### Calculated lattice parameter c and Young's modulus for a set of crystals of space group P422

Tabulated are calculated lattice parameter c and Young's modulus (PBEsol, the unnamed code) for 7 crystals of space group P422.

```json
[
  {"crystal": "Ta8Ni3Pt", "c (Å)": 4.88, "Young's modulus (GPa)": 255.27},
  {"crystal": "TaNbS8", "c (Å)": 6.09, "Young's modulus (GPa)": 133.31},
  {"crystal": "TaNbTe8", "c (Å)": 6.78, "Young's modulus (GPa)": 53.61},
  {"crystal": "Ta8BC3", "c (Å)": 4.97, "Young's modulus (GPa)": 400.77},
  {"crystal": "Ta8NiPt3", "c (Å)": 5.05, "Young's modulus (GPa)": 276.98},
  {"crystal": "Ta8B3C", "c (Å)": 4.88, "Young's modulus (GPa)": 435.75},
  {"crystal": "TaNbSe8", "c (Å)": 6.36, "Young's modulus (GPa)": 91.72}
]
```

Extremes of Young's modulus: Ta8B3C at 435.75 GPa and TaNbTe8 at 53.61 GPa. Young's modulus and lattice parameter c tend to move in opposite directions across the table.

The trend does not hold for Ta8BC3 and Ta8Ni3Pt: with a higher Young's modulus (400.77 GPa against 255.27 GPa), Ta8BC3 has a larger lattice parameter c (4.97 Å against 4.88 Å). The Young's modulus drops monotonically down the group (TaNbS8 133.31 GPa, TaNbSe8 91.72 GPa, TaNbTe8 53.61 GPa).